Table of density of states near the Fermi level and volume per atom for crystals of space group Cm that contain carbon

The table below lists the density of states near the Fermi level and volume per atom of 10 crystals of space group Cm that contain carbon. All values were calculated with PBE in the unnamed plane-wave code.

\begin{tabular}{lrr}
\hline
crystal & DOS within 0.2 eV of the Fermi level (states/eV per atom) & volume per atom (Å³) \\
\hline
Si3Ge4SnPbC & 0.14 & 22.3 \\
Si2Ge3Sn2C & 0.18 & 22.1 \\
Si5GeC2 & 0.24 & 15.5 \\
Nb2V2CN3 & 0.47 & 10.1 \\
SiGeC & 0.16 & 14.4 \\
Ta2RuCN2 & 0.30 & 11.7 \\
Zr4HfC2N3 & 0.25 & 12.4 \\
Si3Ge3Sn2C2 & 0.10 & 19.2 \\
Si7C & 0.05 & 17.6 \\
SrTaNb2C6 & 0.39 & 12.7 \\
\hline
\end{tabular}

The largest volume per atom in the table belongs to Si3Ge4SnPbC (22.3 Å³). The smallest volume per atom belongs to Nb2V2CN3 (10.1 Å³). The density of states near the Fermi level and the volume per atom tend to run in opposite directions here. Where the density of states near the Fermi level is higher, the volume per atom is mostly smaller. Compare Si3Ge4SnPbC with Si7C: the density of states near the Fermi level of Si3Ge4SnPbC is higher (0.14 states/eV per atom against 0.05 states/eV per atom), while its volume per atom is larger (22.3 Å³ against 17.6 Å³). This runs against the tendency. A mean volume per atom of 21.2 Å³ is found for the 3 crystals that contain tin, against 13.5 Å³ for all other crystals in the table.